# Crystals that contain barium and their isotopically pure lattice thermal conductivity at 300 K, mean nearest-neighbour distance and density

For 7 crystals that contain barium, the table gives the isotopically pure lattice thermal conductivity at 300 K, mean nearest-neighbour distance and density. The calculations used PET-MAD-S 1.6+D3(BJ) as implemented in UPET 0.3.1. The mean atomic mass is not a calculated result. It follows from the formula.

```
crystal	structure	lattice thermal conductivity at 300 K, single isotopes (W/(m K))	mean atomic mass (u)	mean nearest-neighbour distance (Å)	density (g/cm³)
Ba2HfTiO6	Fm-3m	7.6	59.7	2.172	7.35
Ba2TiSnO6	Fm-3m	9.4	53.7	2.163	6.71
Ba2ZrTiO6	Fm-3m	7.1	51.0	2.174	6.22
BaF2	fluorite	9.4	58.4	2.672	4.95
BaMg2Sb2	P-3m1	6.7	85.9	3.008	4.48
BaMg2As2	P-3m1	6.5	67.2	2.821	4.20
BaMg2P2	P-3m1	7.1	49.6	2.746	3.34
```

The isotopically pure lattice thermal conductivity at 300 K shows no steady trend down the group (BaMg2P2 7.1 W/(m K), BaMg2As2 6.5 W/(m K), BaMg2Sb2 6.7 W/(m K)). The mean nearest-neighbour distance tends to be smaller in crystals whose isotopically pure lattice thermal conductivity at 300 K is higher. Compare BaF2 and Ba2HfTiO6. The isotopically pure lattice thermal conductivity at 300 K is 9.4 W/(m K) for BaF2 and 7.6 W/(m K) for Ba2HfTiO6. The mean nearest-neighbour distance of BaF2, 2.672 Å, is nevertheless larger than that of Ba2HfTiO6, 2.172 Å. The 3 crystals that contain magnesium have a mean isotopically pure lattice thermal conductivity at 300 K of 6.8 W/(m K). The others have a mean of 8.4 W/(m K).